# Crystals of two elements: minimum direct gap and formation energy

The values of minimum direct gap and formation energy shown here for 6 crystals of two elements were obtained from calculations with LDA, run in SIESTA. The mean atomic mass is not a result of the calculations, but follows directly from the chemical formula.

| crystal | structure | minimum direct gap (eV) | mean atomic mass (u) | formation energy (eV/atom) |
|---|---|---|---|---|
| SiO2 | C222_1 | 5.711 | 20.0 | -2.988 |
| Te8S | C2 | 0.170 | 117.0 | -0.008 |
| Mg2C3 | C2/m | 2.257 | 16.9 | 0.273 |
| MgO | P6_3mc | 3.544 | 20.2 | -2.922 |
| HfSe2 | Pca2_1 | 1.010 | 112.1 | -1.233 |
| WO3 | P-42_1m | 0.837 | 58.0 | -2.534 |

There is a general tendency for a larger minimum direct gap to go with a lower mean atomic mass. A departure from this pattern is seen for SiO2 and Mg2C3. Their minimum direct gaps are 5.711 eV and 2.257 eV, so SiO2 has the larger minimum direct gap, but the mean atomic masses are 20.0 u and 16.9 u, so the mean atomic mass of SiO2 is higher. Of the crystals in the table, 3 contain oxygen. Their mean minimum direct gap is 3.364 eV, against 1.146 eV for the others.